### Elastic constant C44 and elastic constant C13 across crystals that contain tellurium

This memo reports elastic constant C44 and elastic constant C13 for 12 crystals that contain tellurium. All values come from PBE+D3(BJ) calculations in the unnamed code.

| crystal | structure | C44 (GPa) | C13 (GPa) |
|---|---|---|---|
| HfTiTe4 | P-3m1 | 24.6 | 17.8 |
| Mo4Te3Se4S | P3m1 | 23.3 | 14.1 |
| Mo2TeSe3 | P-3m1 | 23.3 | 14.0 |
| TiGePTe2 | R3m | 19.3 | 25.6 |
| ReWTeS3 | P3m1 | 18.2 | 19.4 |
| Ga3InTe2Se2 | P3m1 | 11.2 | 13.6 |
| GaTe | P6_3/mmc | 10.4 | 9.6 |
| InTe | P6_3/mmc | 9.0 | 10.6 |
| HfTeS | P6_3mc | 8.8 | 14.0 |
| Ti4Te3Se3S2 | P3m1 | 6.7 | 18.9 |
| Zr2Te3Se | P3m1 | 6.4 | 16.9 |
| NbWTe2S2 | P3m1 | 3.2 | 15.0 |

At 24.6 GPa, the elastic constant C44 of HfTiTe4 is the highest in the set. NbWTe2S2 has the lowest, 3.2 GPa. These results do not tie the elastic constant C44 to the elastic constant C13 in any consistent way. Similar elastic constants C13, 14.1 GPa for Mo4Te3Se4S and 14.0 GPa for HfTeS, go with distinct elastic constants C44, 23.3 GPa and 8.8 GPa.